# Films with (11-20) faces that contain arsenic compared by electron affinity, minimum direct gap and ionisation energy

For 10 films with (11-20) faces that contain arsenic, the electron affinity, minimum direct gap and ionisation energy below were calculated with HSEsol in VASP. Structure relaxation was done separately, with r2SCAN.

| crystal | crystal structure | film | electron affinity (eV) | minimum direct gap (eV) | ionisation energy (eV) |
|---|---|---|---|---|---|
| AlInAs2(11-20) | P3m1 | 4.1 Å | 3.5 | 2.7 | 6.0 |
| Al3As2P(11-20) | P3m1 | 7.9 Å | 4.1 | 2.1 | 6.0 |
| Ga2AsP(11-20) | R3m | 3.9 Å | 3.5 | 2.7 | 5.9 |
| InAs(11-20) | wurtzite | 4.3 Å | 3.4 | 2.4 | 5.8 |
| Al3AsPN(11-20) | P3m1 | 7.3 Å | 3.7 | 2.1 | 5.8 |
| B3SbAs2(11-20) | P3m1 | 7.0 Å | 4.5 | 1.4 | 5.5 |
| AlGaSbAs(11-20) | R3m | 6.3 Å | 4.7 | 0.8 | 5.4 |
| NaBeAs(11-20) | P6_3/mmc | 7.6 Å | 2.8 | 2.3 | 5.0 |
| RbPb2AsBr2(11-20) | P-6m2 | 6.4 Å | 3.8 | 1.1 | 4.9 |
| KHgAs(11-20) | P6_3/mmc | 9.0 Å | 2.9 | 1.4 | 4.3 |

The 3 crystals that contain phosphorus have a mean ionisation energy of 5.9 eV, the others one of 5.3 eV. Crystals with a larger minimum direct gap mostly have a higher ionisation energy. InAs(11-20) runs against this: its minimum direct gap is larger than that of Al3As2P(11-20) (2.4 eV against 2.1 eV), but its ionisation energy is lower (5.8 eV against 6.0 eV). Another pair runs against the tendency: KHgAs(11-20) has the larger minimum direct gap (1.4 eV, against 0.8 eV for AlGaSbAs(11-20)) but the lower ionisation energy (4.3 eV, against 5.4 eV).